# Crystals of three elements: computed densities of states near the Fermi level

The table lists the densities of states near the Fermi level of 8 crystals of three elements, which we calculate with vdW-DF-cx in SIESTA 5.4.2. Before these calculations, we relax the crystal structures with PBEsol. Unlike the other columns, the mean atomic mass results from the formula alone.

```
crystal,structure,mean atomic mass (u),DOS within 0.2 eV of the Fermi level (states/eV per atom)
Si3GeC2,I-4m2,30,0.194
Pd6Si2Ge,P-6,85,0.210
Ta6CN2,P312,125,0.292
LaRu2P2,I4/mmm,81,0.492
TiVSi4,Amm2,35,0.499
CrFeGe,P6_3/mmc,60,0.819
FeCo2Pd,P4/mmm,70,0.916
Co2NiCu,Imm2,60,1.105
```

The density of states near the Fermi level spans from 0.194 states/eV per atom for Si3GeC2 to 1.105 states/eV per atom for Co2NiCu. The density of states near the Fermi level does not follow the mean atomic mass in any clear way across these crystals. The 3 crystals that contain silicon have a mean density of states near the Fermi level of 0.301 states/eV per atom, and the others have one of 0.725 states/eV per atom.